Table of ionisation energy, electron affinity and band gap for films with (100) faces

optB88-vdW calculations in CP2K 2026.2 supplied the ionisation energy, electron affinity and band gap of the 8 films with (100) faces in the following table. No relaxation was performed at this stage. The structures had already been relaxed with r2SCAN.

| crystal | crystal structure | film | ionisation energy (eV) | electron affinity (eV) | band gap (eV) |
|---|---|---|---|---|---|
| HfO2(100) | P4_2/nmc | 7.1 Å | 6.375 | 2.5 | 3.90 |
| ZrS2(100) | Pca2_1 | 12.8 Å | 4.558 | 3.4 | 1.21 |
| Sc5InN6(100) | C2/m | 14.3 Å | 3.752 | 3.5 | 0.29 |
| HfTiO4(100) | I-4m2 | 3.9 Å | 7.498 | 3.8 | 3.69 |
| AlGa2SbAs2(100) | I-4m2 | 4.1 Å | 5.017 | 4.0 | 1.06 |
| GaIn4Sb5(100) | I-4m2 | 9.3 Å | 4.698 | 4.2 | 0.49 |
| Ga5AsP3N(100) | Imm2 | 3.8 Å | 5.203 | 4.6 | 0.57 |
| RhP2(100) | P2_1/c | 15.8 Å | 5.429 | 5.3 | 0.15 |

No crystal in the table exceeds RhP2(100) in electron affinity (5.3 eV), and none falls below HfO2(100) (2.5 eV). The electron affinity and the band gap broadly run against each other: crystals whose electron affinity is larger mostly have a smaller band gap. A departure from this is found for AlGa2SbAs2(100) and Sc5InN6(100). Although the electron affinity of AlGa2SbAs2(100) is larger (4.0 eV versus 3.5 eV), its band gap is larger (1.06 eV versus 0.29 eV).